For 10 magnesium interstitials, the gap between filled and empty levels and defect formation energy were calculated with PBEsol, using VASP. The results are collected in the table that follows.

```
crystal     crystal structure                             defect  gap between filled and empty levels (eV)  defect formation energy (eV)
MgO                  wurtzite  Mg interstitial, cell of 37 atoms                                     0.000                           4.6
Mg2Zn3CdO6                 R3  Mg interstitial, cell of 25 atoms                                     0.000                           0.8
Mg6SeS5                  P3m1  Mg interstitial, cell of 37 atoms                                     0.720                           2.6
MgZnCd4Se6                 Cm  Mg interstitial, cell of 37 atoms                                     0.557                           0.3
MgSe2O5                  Pbcn  Mg interstitial, cell of 33 atoms                                     2.570                          -1.6
MgZn2CdO4                  Pm  Mg interstitial, cell of 33 atoms                                     1.087                          -1.3
MgCoO2                     Pc  Mg interstitial, cell of 33 atoms                                     0.000                          -1.6
MgSiN2                 Pna2_1  Mg interstitial, cell of 33 atoms                                     0.850                           7.3
MgTa2O6                Pmn2_1  Mg interstitial, cell of 37 atoms                                     0.000                          -0.7
MgZn2Se3                 P3m1  Mg interstitial, cell of 25 atoms                                     0.000                           1.6
```

Within this set, gap between filled and empty levels and defect formation energy vary without an evident link. These energies describe neutral defects, where atoms are exchanged with the pure elements.